**Computed surface energy, minimum direct gap and mean nearest-neighbour distance for films with (010) faces**

For 12 films with (010) faces, the surface energy, minimum direct gap and mean nearest-neighbour distance were computed with PBEsol using the unnamed plane-wave code, and the results are given in the table.

```json
[
  {"crystal": "NaCdSb(010)", "crystal structure": "Pnma", "film": "11.8 Å", "surface energy (J/m²)": 0.4, "minimum direct gap (eV)": 0.3, "mean nearest-neighbour distance (Å)": 2.95},
  {"crystal": "Ge4Sn2Te3Se3(010)", "crystal structure": "Cm", "film": "18.8 Å", "surface energy (J/m²)": 0.3, "minimum direct gap (eV)": 0.4, "mean nearest-neighbour distance (Å)": 2.70},
  {"crystal": "Cd4HgTe4Se(010)", "crystal structure": "Imm2", "film": "11.4 Å", "surface energy (J/m²)": 0.3, "minimum direct gap (eV)": 0.8, "mean nearest-neighbour distance (Å)": 2.72},
  {"crystal": "SrSnS3(010)", "crystal structure": "Pnma", "film": "7.7 Å", "surface energy (J/m²)": 0.6, "minimum direct gap (eV)": 1.1, "mean nearest-neighbour distance (Å)": 2.52},
  {"crystal": "InCdAgSe3(010)", "crystal structure": "Cm", "film": "8.5 Å", "surface energy (J/m²)": 0.3, "minimum direct gap (eV)": 1.1, "mean nearest-neighbour distance (Å)": 2.56},
  {"crystal": "MgZnCdO3(010)", "crystal structure": "Cm", "film": "10.0 Å", "surface energy (J/m²)": 1.0, "minimum direct gap (eV)": 1.3, "mean nearest-neighbour distance (Å)": 1.96},
  {"crystal": "ZnCd3HgTe5(010)", "crystal structure": "Cm", "film": "6.8 Å", "surface energy (J/m²)": 0.3, "minimum direct gap (eV)": 1.4, "mean nearest-neighbour distance (Å)": 2.70},
  {"crystal": "SnPb4Se5(010)", "crystal structure": "R-3m", "film": "4.3 Å", "surface energy (J/m²)": 0.3, "minimum direct gap (eV)": 1.4, "mean nearest-neighbour distance (Å)": 2.79},
  {"crystal": "ZnCdTe2(010)", "crystal structure": "Cm", "film": "11.1 Å", "surface energy (J/m²)": 0.3, "minimum direct gap (eV)": 1.5, "mean nearest-neighbour distance (Å)": 2.65},
  {"crystal": "CdSiN2(010)", "crystal structure": "Pna2_1", "film": "6.7 Å", "surface energy (J/m²)": 1.9, "minimum direct gap (eV)": 1.9, "mean nearest-neighbour distance (Å)": 1.82},
  {"crystal": "TaNbO5(010)", "crystal structure": "P2_1/m", "film": "9.6 Å", "surface energy (J/m²)": 0.8, "minimum direct gap (eV)": 2.1, "mean nearest-neighbour distance (Å)": 1.88},
  {"crystal": "NbGaO4(010)", "crystal structure": "Cmmm", "film": "6.7 Å", "surface energy (J/m²)": 0.2, "minimum direct gap (eV)": 2.9, "mean nearest-neighbour distance (Å)": 1.92}
]
```

Across the table, the mean nearest-neighbour distance is usually smaller where the minimum direct gap is larger. The tendency does not hold for ZnCd3HgTe5(010) and SrSnS3(010): ZnCd3HgTe5(010) has the larger minimum direct gap of the two, 1.4 eV against 1.1 eV, but its mean nearest-neighbour distance, 2.70 Å, is larger than that of SrSnS3(010), 2.52 Å. SnPb4Se5(010) likewise departs from the trend. Its minimum direct gap (1.4 eV) is larger than that of InCdAgSe3(010) (1.1 eV), while its mean nearest-neighbour distance, at 2.79 Å, is larger than the 2.56 Å of InCdAgSe3(010). The 3 crystals that contain oxygen have a mean minimum direct gap of 2.1 eV, compared with 1.1 eV for the rest. At 2.9 eV, NbGaO4(010) has the largest minimum direct gap in the table, and NaCdSb(010), at 0.3 eV, has the smallest.